For 15 crystals that contain lead, we calculated the formation energies with rVV10, using VASP. The results are collected in the table below. The mean atomic mass listed alongside is simply derived from each formula.

```
crystal	structure	mean atomic mass (u)	formation energy (eV/atom)
HfPbCl6	Pmma	74.8	-1.437
CoPbH3	Cmcm	53.8	0.242
SiSnPbC	P3m1	91.5	0.417
ZnPbTe2	P3m1	131.9	-0.258
ZnPbSe2	P3m1	107.6	-0.457
SnPb3TeSe3	Pm	138.1	-0.489
Si6GeSn2PbC6	Pm	47.4	0.312
SnPbCl6	Pmma	67.3	-0.929
GePb3Se4	Pm	126.3	-0.312
MgGe2PbO5	P3m1	50.8	-1.294
ZnPbS2	P3m1	84.2	-0.617
Ga2Pb2Te5	P-3m1	132.4	-0.211
GePb3O4	Cm	94.8	-1.238
HgPbSe2	P3m1	141.4	-0.194
SiPbP2	R3m	74.3	0.074
```

SiSnPbC has the highest formation energy in the table, at 0.417 eV/atom, and HfPbCl6 has the lowest formation energy, at -1.437 eV/atom. We find no clear relation between the mean atomic mass and the formation energy in this table.